## Computed volume per atom and band gap across crystals that contain chlorine

Here we compare volume per atom and band gap for 10 crystals that contain chlorine. The values come from calculations with LAK, run in VASP 6.6.1. The calculations do not give the mean atomic mass. It follows directly from the formula.

| crystal | structure | volume per atom (Å³) | band gap (eV) | mean atomic mass (u) |
|---|---|---|---|---|
| K2ICl | P4/mmm | 37.957 | 4.739 | 60.14 |
| Cs2PdCl4 | P4/mmm | 37.382 | 1.957 | 73.43 |
| KCaCl3 | cubic perovskite | 30.590 | 5.384 | 37.11 |
| Cs2NaInCl6 | Fm-3m | 29.102 | 3.960 | 61.63 |
| NaCdCl3 | cubic perovskite | 28.450 | 2.986 | 48.35 |
| CaCl2 | Pnnm | 27.593 | 6.145 | 36.99 |
| Ag3BrCl2 | P-6m2 | 24.205 | 1.548 | 79.07 |
| NaLiBrCl | R3m | 21.184 | 5.704 | 36.32 |
| Li2ClF | P4/mmm | 12.703 | 7.402 | 17.08 |
| Li4ClF3 | Pm-3m | 10.465 | 8.775 | 15.03 |

Crystals with a higher mean atomic mass mostly have a smaller band gap. The trend is not strict. One exception is K2ICl compared with NaCdCl3. The mean atomic mass of K2ICl is higher (60.14 u against 48.35 u). Its band gap, 4.739 eV, is still larger than the 2.986 eV of NaCdCl3. Band gap spans from 1.548 eV for Ag3BrCl2 to 8.775 eV for Li4ClF3. So Li4ClF3 has the largest band gap and Ag3BrCl2 the smallest band gap.